## Density of states near the Fermi level and work function of films with (10-10) faces, calculated values

The table lists the density of states near the Fermi level and work function of 8 films with (10-10) faces, calculated with r2SCAN+rVV10 in VASP. All calculations start from geometries previously relaxed with PBEsol.

| crystal | crystal structure | film | DOS within 0.2 eV of the Fermi level (states/eV per atom) | work function (eV) |
|---|---|---|---|---|
| Y3Mg3InTl2(10-10) | – | 13 Å, In at the surface | 0.6 | 3.55 |
| La(10-10) | – | 10 Å, La at the surface | 1.7 | 3.17 |
| Pt2Si(10-10) | P-62m | 5.6 Å | 0.4 | 5.26 |
| PdTe2(10-10) | CdI2 type | 7.0 Å | 0.2 | 4.89 |
| Ge3C(10-10) | P6_3mc | 9.3 Å | 0.3 | 4.92 |
| WMoSi2(10-10) | P-3m1 | 5.4 Å | 0.8 | 4.67 |
| Y3Mg3AlTl2(10-10) | – | 13 Å, Al at the surface | 0.7 | 3.42 |
| Tc(10-10) | hcp | 9.4 Å | 1.0 | 4.51 |

A larger work function is, for the most part, accompanied by a lower density of states near the Fermi level. Pt2Si(10-10) and PdTe2(10-10) run against this tendency. The work function of Pt2Si(10-10) is larger (5.26 eV against 4.89 eV), yet its density of states near the Fermi level is higher (0.4 states/eV per atom against 0.2 states/eV per atom). In terms of work function, Pt2Si(10-10) (5.26 eV) and La(10-10) (3.17 eV) mark the two ends of the range.